This table collects calculated ionisation energy, mean nearest-neighbour distance and surface energy for 15 films that contain germanium, obtained with PBEsol in Quantum ESPRESSO.

```
crystal            crystal structure    film  ionisation energy (eV)  mean nearest-neighbour distance (Å)  surface energy (J/m²)
Sc2GeTe2Se2(100)                Imm2   8.4 Å                   4.551                                 2.66                   0.32
Ge5Te2Se2S(11-20)                R3m   6.0 Å                   4.844                                 2.52                   0.42
GeTe(11-20)                      R3m   6.2 Å                   4.780                                 2.67                   0.46
NaAlGe(100)                   P4/nmm   4.2 Å                   3.141                                 2.63                   0.65
Si3Ge5C2(11-20)                  R3m   3.6 Å                   4.664                                 2.04                   0.65
Sc2CuGeN4(11-20)               P-6m2   6.8 Å                   4.010                                 1.90                   0.68
CdGeO3(11-20)                   R-3c   5.3 Å                   6.300                                 1.92                   0.70
TiGeO4(100)                     Cmmm   9.6 Å                   7.483                                 1.86                   0.76
SiGeO4(100)                  P-42_1m   6.5 Å                   8.544                                 1.76                   1.14
GeSnO4(100)                     Cmmm  12.9 Å                   8.001                                 1.91                   1.16
TiSiGeC(11-20)                  P3m1   5.4 Å                   4.694                                 2.01                   1.31
Ge2N2O(110)                   Cmc2_1   9.8 Å                   6.613                                 1.78                   1.39
MgGeN2(11-20)                    R3m   4.8 Å                   5.164                                 1.84                   1.42
GeO2(001)                   P4_12_12  10.8 Å                   8.063                                 1.73                   1.54
Al2SiGeO7(010)                    Cm   3.9 Å                   5.725                                 1.76                   2.19
```

Of all entries, GeTe(11-20) has the largest mean nearest-neighbour distance (2.67 Å) and GeO2(001) the smallest mean nearest-neighbour distance (1.73 Å). As a tendency, the mean nearest-neighbour distance and the surface energy move in opposite directions. An exception appears when TiSiGeC(11-20) is compared with Sc2CuGeN4(11-20). With a mean nearest-neighbour distance of 2.01 Å against 1.90 Å, TiSiGeC(11-20) has the larger mean nearest-neighbour distance, while its surface energy (1.31 J/m²) is higher than that of Sc2CuGeN4(11-20) (0.68 J/m²). A similar exception appears for MgGeN2(11-20) relative to SiGeO4(100). Its mean nearest-neighbour distance is larger (1.84 Å against 1.76 Å), while its surface energy is higher (1.42 J/m² against 1.14 J/m²).